Here we summarize MACE-MPA-0 calculations in MACE 0.3.16 of the elastic constant C33 and minimum optical phonon frequency for 10 crystals of four elements.

| crystal | C33 (GPa) | min. optical phonon at Γ (cm⁻¹) |
|---|---|---|
| ScGaIn2Te6 (P-6m2) | 67.7 | −81.88 |
| HfCr2CN2 (I4/mmm) | 349.5 | −81.16 |
| Ti2Cu3RuW2 (I4mm) | 251.9 | 42.76 |
| ZnInCdNi (P4mm) | 98.8 | 69.51 |
| RbGaSiO4 (P6_3) | 164.6 | 60.02 |
| MnFeC2O6 (R-3) | 131.4 | 136.12 |
| BaCa2PbS (P4/mmm) | 62.5 | −62.49 |
| Ga2InAsP2 (P3m1) | 129.7 | 57.86 |
| ScAl2GaO6 (P-3m1) | 300.4 | 110.71 |
| ScRu2BiO6 (R3) | 194.4 | 109.34 |

The elastic constant C33 spans from 62.5 GPa for BaCa2PbS to 349.5 GPa for HfCr2CN2. Across the table, the minimum optical phonon frequency does not follow the elastic constant C33 in any obvious way. If you see a negative phonon frequency in this table, read it as an imaginary frequency. It means the structure would not stay in this form.